Computed minimum direct gap, ionisation energy and electron affinity for a set of films that contain arsenic

The table below collects the minimum direct gap, ionisation energy and electron affinity for 6 films that contain arsenic. Every value comes from an RPBE+D3 calculation carried out in VASP. Structural relaxation was done in a separate, earlier step with PBE, and the values here were computed on the resulting structures.

```
crystal               crystal structure                    film  minimum direct gap (eV)  ionisation energy (eV)  electron affinity (eV)
AlInAsP(11-20)                      R3m                   8.2 Å                     1.55                   5.234                    3.82
Al3AsP2(11-20)                     P3m1                   7.9 Å                     1.51                   5.539                    4.19
AlIn2As2P(010)                       Cm                   6.3 Å                     1.02                   5.116                    4.45
Al3In3Sb2AsP3(10-10)               P31m                  12.6 Å                     1.02                   4.568                    3.86
Ga2SbAs(110)                          –  9 Å, As at the surface                     0.71                   4.653                    4.04
K4BeAsP(11-20)                      R3m                   8.5 Å                     0.24                   2.637                    2.40
```

The minimum direct gaps and ionisation energies in the table broadly rise together, so that a crystal with a larger minimum direct gap usually also has a higher ionisation energy. One departure from this trend is AlInAsP(11-20): its minimum direct gap of 1.55 eV is larger than that of Al3AsP2(11-20) (1.51 eV), yet its ionisation energy, 5.234 eV, is lower than the 5.539 eV of Al3AsP2(11-20).